Here we list 15 crystals of four elements together with their transverse speed of sound and bulk modulus. The values are results of PBEsol calculations that we run in Quantum ESPRESSO 7.5.

```json
[
  {"crystal": "Ti2NbCN2 (I4mm)", "transverse speed of sound (km/s)": 5.61, "bulk modulus (GPa)": 298},
  {"crystal": "HfTi2CN2 (I4/mmm)", "transverse speed of sound (km/s)": 4.85, "bulk modulus (GPa)": 276},
  {"crystal": "Zr2TiNbN4 (P4/mmm)", "transverse speed of sound (km/s)": 4.82, "bulk modulus (GPa)": 289},
  {"crystal": "YSc2InN4 (P4/mmm)", "transverse speed of sound (km/s)": 4.71, "bulk modulus (GPa)": 189},
  {"crystal": "Sc6InSnC2 (Fm-3m)", "transverse speed of sound (km/s)": 4.28, "bulk modulus (GPa)": 106},
  {"crystal": "Li4SiGeO6 (Cm)", "transverse speed of sound (km/s)": 3.86, "bulk modulus (GPa)": 75},
  {"crystal": "Ni4SiGeO8 (F-43m)", "transverse speed of sound (km/s)": 3.72, "bulk modulus (GPa)": 214},
  {"crystal": "Hf3TiNi4Si4 (P-43m)", "transverse speed of sound (km/s)": 3.35, "bulk modulus (GPa)": 166},
  {"crystal": "Al2InAsP2 (I-4m2)", "transverse speed of sound (km/s)": 3.23, "bulk modulus (GPa)": 75},
  {"crystal": "AlInCu2O4 (P-3m1)", "transverse speed of sound (km/s)": 2.90, "bulk modulus (GPa)": 156},
  {"crystal": "MgZnSi2As4 (I-4)", "transverse speed of sound (km/s)": 2.87, "bulk modulus (GPa)": 69},
  {"crystal": "BaGaGeH (P3m1)", "transverse speed of sound (km/s)": 2.61, "bulk modulus (GPa)": 49},
  {"crystal": "MgZn2CdO4 (I-42m)", "transverse speed of sound (km/s)": 2.46, "bulk modulus (GPa)": 129},
  {"crystal": "Na4ZnCdS4 (I222)", "transverse speed of sound (km/s)": 2.01, "bulk modulus (GPa)": 31},
  {"crystal": "MgZnCdTe3 (P3m1)", "transverse speed of sound (km/s)": 1.72, "bulk modulus (GPa)": 42}
]
```

- In most cases, a higher bulk modulus goes together with a higher transverse speed of sound.
- The tendency does not hold for AlInCu2O4 and Li4SiGeO6. With 156 GPa against 75 GPa, AlInCu2O4 has the higher bulk modulus, yet its transverse speed of sound (2.90 km/s) is lower than that of Li4SiGeO6 (3.86 km/s).
- On average, the bulk modulus comes to 263 GPa for the 4 crystals that contain nitrogen and to 101 GPa for the rest.

The calculations do not establish that each crystal can be made, and a few of them exist only on paper.